This table holds calculated band gap and effective electron mass for 13 crystals of three elements. The calculations used LDA (VWN) and were run in FLEUR MaX-R8.1. Before these calculations, I relaxed the crystal structures with PBE. I did not calculate the mean atomic mass. It comes directly from the chemical formula.

| crystal | structure | band gap (eV) | mean atomic mass (u) | electron mass (mₑ) |
|---|---|---|---|---|
| Al4SbAs3 | P-43m | 0.641 | 57 | 0.1 |
| Zn2SeS | P3m1 | 1.145 | 60 | 0.1 |
| AlInP2 | P-4m2 | 1.364 | 51 | 0.1 |
| LiCuS | P6_3/mmc | 0.709 | 34 | 0.1 |
| MgZn3O4 | Pmm2 | 1.123 | 36 | 0.2 |
| Na7LiO4 | P-43m | 2.012 | 19 | 0.3 |
| MgMnF4 | Cmmm | 2.049 | 26 | 0.5 |
| KYF4 | R-3m | 6.765 | 34 | 0.6 |
| Zr3GeO8 | Cmmm | 2.095 | 40 | 0.7 |
| ScAlAs2 | P3m1 | 1.419 | 55 | 0.7 |
| LuTaO4 | P2_1 | 3.140 | 70 | 1.8 |
| LuNbO4 | P2_1 | 2.746 | 55 | 2.0 |
| Sc2SO2 | I4/mmm | 1.623 | 31 | 5.0 |

- The band gap and the effective electron mass tend to move together in this set: crystals with a larger band gap usually have a larger effective electron mass.
- KYF4 does not follow this: its band gap is larger than that of Sc2SO2 (6.765 eV against 1.623 eV), yet its effective electron mass is smaller (0.6 mₑ against 5.0 mₑ).
- MgMnF4 and ScAlAs2 likewise do not follow the tendency. With 2.049 eV against 1.419 eV, MgMnF4 has the larger band gap, while its effective electron mass, 0.5 mₑ, is smaller than the 0.7 mₑ of ScAlAs2.
- The 6 crystals that contain oxygen have a mean effective electron mass of 1.7 mₑ, the others a mean of 0.3 mₑ.